# A table of crystals of space group Im-3m that contain oxygen with their formation energy, lattice parameter a and band gap

The table below lists the formation energy, lattice parameter a and band gap of 10 crystals of space group Im-3m that contain oxygen, all calculated with PBEsol in VASP 6.6.1.

\begin{tabular}{lrrr}
\hline
crystal & formation energy (eV/atom) & a (Å) & band gap (eV) \\
\hline
Na3W4O12 & -2.2349 & 7.7254 & 0.000 \\
Ba4Zr3HfO12 & -3.4197 & 8.3632 & 3.186 \\
Ba4HfNb3O12 & -3.0875 & 8.2001 & 0.000 \\
BaSr3Sn4O12 & -2.3063 & 8.1628 & 1.150 \\
Ba4Hf3NbO12 & -3.3357 & 8.2729 & 0.000 \\
Ba4ZrHf3O12 & -3.4668 & 8.3272 & 3.379 \\
LaAl4Bi3O12 & -2.4795 & 7.5167 & 2.410 \\
La3YAl4O12 & -3.4198 & 7.4960 & 3.256 \\
Ca12Si3SnO4 & -1.5854 & 9.3847 & 0.000 \\
K3W4O12 & -2.2597 & 7.7906 & 0.000 \\
\hline
\end{tabular}

In most rows, the formation energy is lower when the band gap is larger. This is a tendency rather than a strict rule. An exception appears with BaSr3Sn4O12 and Ba4Hf3NbO12. Although BaSr3Sn4O12 has the larger band gap (1.150 eV against 0.000 eV), its formation energy of -2.3063 eV/atom is higher than the -3.3357 eV/atom of Ba4Hf3NbO12.